# Crystals of three elements: formation energy, minimum optical phonon frequency and density

We calculated the formation energy, minimum optical phonon frequency and density for 10 crystals of three elements, using WC in SIESTA 5.4.2, and collected the results in the table that follows. Unlike the other columns, the mean atomic mass follows from the formula alone.

```
crystal,mean atomic mass (u),formation energy (eV/atom),min. optical phonon at Γ (cm⁻¹),density (g/cm³)
LiAlS2 (P3m1),24.51,-1.167,80.32,2.05
CdZnS2 (R3m),60.48,-0.713,50.73,4.53
MgGa2Sb2 (R-3m),81.45,-0.134,53.51,5.13
ScNbB4 (P6/mmm),30.18,-0.988,246.57,5.33
GaInSb2 (P3m1),107.02,-0.071,30.44,5.53
LiInO (P4/mmm),45.92,-1.191,79.04,5.65
Tl2BrCl (R-3m),131.03,-1.037,39.77,6.48
WSnO5 (Pm),54.65,-1.877,-93.34,6.70
InAgO (P4/mmm),79.56,-0.276,-66.88,7.72
AgAuSn3 (C2),132.19,-0.011,10.39,9.15
```

On the whole, the higher the minimum optical phonon frequency, the lower the density, as a rule rather than without fail. An exception is ScNbB4: its minimum optical phonon frequency is higher than that of CdZnS2 (246.57 cm⁻¹ against 50.73 cm⁻¹), yet its density is higher (5.33 g/cm³ against 4.53 g/cm³). For LiAlS2 and LiInO the minimum optical phonon frequency barely differs (80.32 cm⁻¹, 79.04 cm⁻¹), whereas the density clearly does (2.05 g/cm³, 5.65 g/cm³).

The way these tables are set up, imaginary phonon frequencies appear as negative values, so a single negative entry is enough to say the structure isn't stable in this form.